**Elemental crystals: transverse speed of sound and volume per atom**

This table collects calculated transverse speed of sound and volume per atom for 12 elemental crystals, obtained with vdW-DF-cx as implemented in SIESTA.

| crystal | structure | transverse speed of sound (km/s) | volume per atom (Å³) |
|---|---|---|---|
| Sn | P6_3/mmc | 1.976 | 35.908 |
| Si | P6_3/mmc | 5.049 | 20.599 |
| Au | fcc | 1.429 | 17.227 |
| W | bcc | 2.882 | 15.886 |
| Ge | P6_3/mmc | 2.817 | 23.848 |
| Ti | fcc | 2.847 | 16.852 |
| Al | fcc | 3.406 | 16.404 |
| Cu | fcc | 2.684 | 11.482 |
| S | Pm-3m | 2.384 | 17.062 |
| Pd | fcc | 2.020 | 14.604 |
| Se | P3_121 | 2.100 | 24.255 |
| Ge | P4_32_12 | 2.943 | 21.430 |

At 5.049 km/s, the transverse speed of sound of Si is the highest in the table, while Au has the lowest, 1.429 km/s. No clear connection between transverse speed of sound and volume per atom appears in these data.